The change in volume per atom and distance to the site's neighbours of point defects in crystals that contain sulfur

We calculated the change in volume per atom and distance to the site's neighbours of 8 point defects in crystals that contain sulfur with PET-OMAD-S in UPET, and the results are listed below.

```
crystal,crystal structure,defect,change in volume (%),mean distance to neighbours (Å)
ZnS,zinc blende,12.5% Br,4.24,2.60
Ga2CdS4,spinel,25% Sb,2.30,2.58
CdS,wurtzite,"Se-doped, cell of 36 atoms",0.72,2.62
HfSnS4,P2_1,"Cl-doped, cell of 24 atoms",0.38,2.69
MgPb2SeS2,P-3m1,"12.5% As, +3% biaxial strain in the (0001) plane",0.13,2.87
ReMoTe2S2,Imm2,12.5% N,-0.76,2.00
KCu4S3,P4/mmm,"C-doped, cell of 32 atoms",-1.02,1.89
PbS,rock salt,3.7% Mg,-1.13,2.71
```

No crystal here goes above the change in volume per atom of ZnS with 12.5% Br, which is 4.24 %, or below that of PbS with 3.7% Mg, which is −1.13 %. We looked for a connection between the distance to the site's neighbours and the change in volume per atom in these data, but there is no clear one. With distance to the site's neighbours values of 2.60 Å and 2.62 Å, ZnS with 12.5% Br and Se-doped CdS are hard to tell apart, but their change in volume per atom of 4.24 % and 0.72 % sets them clearly apart.